Below are the lattice parameter a and density of 9 crystals with the half-Heusler structure. They were calculated, not measured. The method was PBEsol, and the program was VASP. The mean atomic mass depends only on the formula. It is not an output of the calculations.

\begin{tabular}{lrrr}
\hline
crystal & a (Å) & density (g/cm³) & mean atomic mass (u) \\
\hline
ErZnPb & 6.65 & 9.9 & 146.61 \\
NbCoPb & 5.98 & 11.2 & 119.68 \\
PtMoSi & 5.86 & 10.5 & 106.37 \\
InNiSn & 6.14 & 8.4 & 97.41 \\
TiRuTe & 6.06 & 8.2 & 92.18 \\
TiNiGe & 5.59 & 6.8 & 59.73 \\
TiAlMo & 6.04 & 5.1 & 56.93 \\
AlGaCu & 5.71 & 5.7 & 53.42 \\
NaZnN & 5.28 & 4.6 & 34.13 \\
\hline
\end{tabular}

The table shows a tendency. A larger lattice parameter a usually comes with a higher mean atomic mass. InNiSn does not fit this pattern when set beside NbCoPb. Its lattice parameter a is larger, 6.14 Å against 5.98 Å. Its mean atomic mass is lower, 97.41 u against 119.68 u. A further exception involves TiRuTe and PtMoSi. The lattice parameter a is 6.06 Å for TiRuTe and 5.86 Å for PtMoSi. So TiRuTe has the larger lattice parameter a. Its mean atomic mass of 92.18 u is nevertheless lower than the 106.37 u of PtMoSi. No crystal in the table exceeds the lattice parameter a of ErZnPb, which is 6.65 Å. None falls below that of NaZnN, which is 5.28 Å.